For this table we took 7 crystals of space group R-3 and ran LDA+U calculations in GPAW to get their net spin moments per atom. All the crystal structures had been relaxed beforehand with r2SCAN, and those were the structures the calculations used. The mean atomic mass in the table was not a calculated result. It followed directly from the formula.

```
crystal	mean atomic mass (u)	net moment per atom (μB)
ScFeBi2O6	61.5	0.500
CdCoC2O6	29.1	0.300
Mn3TeO6	38.8	1.500
CuSnO3	46.1	0.200
TiFeBi2O6	61.8	0.400
AlRuBi2O6	64.2	0.099
MnFeBi2O6	62.5	0.700
```

We looked for a link between net spin moment per atom and mean atomic mass and, for these crystals, did not find a clear one. Looking down the net spin moment per atom column, Mn3TeO6 came out on top with 1.500 μB, while AlRuBi2O6 was at the other end with 0.099 μB.

We should keep in mind that calculations of this kind do not settle whether all of these crystals can be made. Some are known only on paper.